Point defects in crystals that contain titanium: maximum shift of a host atom and density of states near the Fermi level

For 18 point defects in crystals that contain titanium, the maximum shift of a host atom and density of states near the Fermi level below were calculated with PBEsol using the unnamed plane-wave code.

| crystal | crystal structure | defect | max. shift of a host atom (Å) | DOS within 0.4 eV of the Fermi level (states/eV per atom) |
|---|---|---|---|---|
| HfTi2NbO8 | Cm | Ti interstitial, cell of 37 atoms | 2.58 | 0.37 |
| HfTiGa4 | I-4m2 | Hf vacancy, cell of 23 atoms | 0.16 | 0.38 |
| ZrTiSi2 | Pmc2_1 | Zr-on-Ti antisite, cell of 32 atoms | 0.06 | 0.36 |
| TiPd5Si | P4/mmm | Pd-on-Ti antisite, cell of 28 atoms | 0.05 | 0.36 |
| ZrTi3Si8 | Amm2 | Zr-on-Ti antisite (site 1 of 2), cell of 36 atoms | 0.08 | 0.28 |
| TiNbAl2Ru4 | R-3m | Ru-on-Al antisite, cell of 32 atoms | 0.03 | 0.42 |
| TiVC2 | P4/mmm | Ti vacancy, cell of 31 atoms | 0.04 | 0.38 |
| Ti6Ga2C | P4/mmm | Ti vacancy (12-fold site), cell of 35 atoms | 0.21 | 0.97 |
| Ti6NO | P-31c | O vacancy, cell of 63 atoms | 0.02 | 0.76 |
| Ti2SiGe | P2/m | Si vacancy, +1.5% biaxial strain in the (001) plane, cell of 23 atoms | 0.05 | 0.73 |
| Ti4TaC4 | I4/m | Ta vacancy, cell of 35 atoms | 0.07 | 0.37 |
| ZrHf3Ti4Si8 | Pm | Ti vacancy (site 1 of 4), cell of 31 atoms | 0.11 | 0.44 |
| Ti3Sn | Cu3Au type | Ti-on-Sn antisite, cell of 32 atoms | 0.07 | 1.38 |
| TiCrC2 | R-3m | Ti-on-Cr antisite, cell of 28 atoms | 0.04 | 0.51 |
| TiSiGe | P2/c | Ti-on-Si antisite, cell of 24 atoms | 0.14 | 0.48 |
| TiTa4Al18W | Cmmm | Ta vacancy (site 2 of 2), cell of 47 atoms | 0.15 | 0.24 |
| HfTi4N4 | I4/m | Ti interstitial, cell of 37 atoms | 0.56 | 0.48 |
| ZrTiH2 | Pmmm | Zr vacancy, cell of 31 atoms | 0.30 | 0.62 |

The Ti interstitial in HfTi2NbO8 has the largest maximum shift of a host atom in the table (2.58 Å), the O vacancy in Ti6NO the smallest maximum shift of a host atom (0.02 Å). The maximum shift of a host atom shows no clear dependence on the density of states near the Fermi level in these data. Mean maximum shift of a host atom: 0.85 Å for the 4 crystals that contain hafnium, 0.09 Å for the rest.